**Crystals that contain oxygen and their extinction coefficient at 193 nm, refractive index at 193 nm, reflectance at 589 nm and band gap**

The table below lists extinction coefficient at 193 nm, refractive index at 193 nm, reflectance at 589 nm and band gap for 6 crystals that contain oxygen, all calculated at the MVS level with VASP. Relaxation of the structures had been done with r2SCAN+rVV10 before this step.

```
crystal  structure  extinction coefficient at 193 nm  refractive index at 193 nm  reflectance at 589 nm (%)  band gap (eV)
Ge2O3          R-3                              0.72                        1.89                      11.90           3.32
GePb5O8        P-1                              1.24                        1.85                      18.91           2.81
GeSnO3         R-3                              0.74                        1.76                      12.68           3.09
SnPb5O8        P-1                              1.31                        1.70                      17.00           3.05
Sn2O3          R-3                              0.70                        1.68                      14.70           2.54
PdGeO3        C2/m                              1.20                        1.64                      15.71           0.76
```

As a rule, a higher refractive index at 193 nm goes along with a larger band gap in this table. For GePb5O8 and GeSnO3, things go the other way: GePb5O8 leads in refractive index at 193 nm with 1.85 against 1.76, but its band gap is smaller, at 2.81 eV compared with 3.09 eV. The largest band gap in the table belongs to Ge2O3, at 3.32 eV, and the smallest to PdGeO3, at 0.76 eV.